**Computed band gaps for crystals of space group R3m**

The band gaps shown here for 10 crystals of space group R3m come from MS2 calculations run in GPAW. For the structures, we relied on a prior relaxation with r2SCAN. Unlike the other columns, the mean atomic mass is simply worked out from each formula.

```
crystal    band gap (eV)  mean atomic mass (u)
VCu3SeS3            1.20                  52.1
AlGa4As5            1.10                  68.0
AlInAsP             1.72                  61.9
CsGeI3              0.94                 117.2
ZnAlAsSe            1.93                  61.6
AlGaAsP             1.77                  50.7
AlBSbAs             0.00                  58.6
HfTiPb2O6           2.79                  73.7
TaMoSiC             0.00                  79.2
SiGe3               0.74                  61.5
```

Although the mean atomic mass of ZnAlAsSe (61.6 u) is close to that of SiGe3 (61.5 u), the band gap is quite different: 1.93 eV for ZnAlAsSe and 0.74 eV for SiGe3. For this set, the mean atomic mass and the band gap look largely unrelated.

Keep in mind that these results say nothing about whether each crystal can be made. Some are known only from calculations.